## Calculated volume per atom and formation energy for crystals that contain tantalum

Calculated with vdW-DF-cx in SIESTA, the volume per atom and formation energy of 14 crystals that contain tantalum are collected in the table below. Some of these crystals exist only on paper, and calculations of this kind do not show which can be made.

| crystal | structure | volume per atom (Å³) | formation energy (eV/atom) |
|---|---|---|---|
| TaWSi | P3m1 | 16.5 | 0.20 |
| Ta2VMn | P2/m | 14.9 | 0.03 |
| TaSiC2 | P-4m2 | 12.3 | 0.01 |
| Ta3Au | Pm-3n | 17.5 | -0.04 |
| TaNbSe5 | Cmcm | 39.1 | -0.14 |
| Ta2VP3 | P-6 | 16.9 | -0.32 |
| Ti3TaSi3Ge | Pm | 15.1 | -0.47 |
| ZrTa2C3 | C2/c | 11.6 | -0.87 |
| TaW3TeS7 | Cm | 19.0 | -0.99 |
| Hf2TiTa2Se10 | P3m1 | 22.8 | -1.10 |
| TaNb3TeS7 | Cm | 20.2 | -1.21 |
| TaS2 | P6_3/mmc | 19.0 | -1.30 |
| TiTa2Nb2N5 | R-3m | 10.4 | -1.52 |
| TaNO | C2/m | 13.5 | -2.23 |

In this table, the volume per atom and the formation energy show no clear relation. At 39.1 Å³, the volume per atom of TaNbSe5 is the largest in the set, and at 10.4 Å³, that of TiTa2Nb2N5 is the smallest.